# Tabulated minimum direct gap, ionisation energy and electron affinity of films that contain silicon

Calculations with PBEsol in Quantum ESPRESSO provided the minimum direct gap, ionisation energy and electron affinity of 7 films that contain silicon, which are listed in the table below. All calculations start from structures relaxed beforehand with PBE.

```
crystal        crystal structure                   film  minimum direct gap (eV)  ionisation energy (eV)  electron affinity (eV)
SiO2(100)                      –  8 Å, O at the surface                      5.4                     8.0                     2.6
Si3S2O4(100)                   –  8 Å, S at the surface                      4.6                     6.6                     2.2
HfSiO4(001)               P2_1/c                  5.0 Å                      3.4                     6.1                     2.8
Si3Sn(11-20)                P3m1        8.1 Å, H-capped                      1.8                     4.8                     3.3
SiC(110)             zinc blende       15.5 Å, H-capped                      1.6                     5.0                     3.5
TiSiC2(11-20)                R3m                  9.6 Å                      0.9                     4.3                     3.5
ZrSiC2(11-20)                R3m                  9.9 Å                      0.9                     3.7                     2.9
```

The minimum direct gap and the electron affinity tend to move in opposite directions: where the minimum direct gap is larger, the electron affinity is mostly smaller. The comparison of SiC(110) with ZrSiC2(11-20) departs from the trend: the minimum direct gap is 1.6 eV for SiC(110) and 0.9 eV for ZrSiC2(11-20), but the electron affinity is 3.5 eV and 2.9 eV, so SiC(110) has the larger value. The 3 crystals that contain oxygen have a mean electron affinity of 2.5 eV, while the others average 3.3 eV.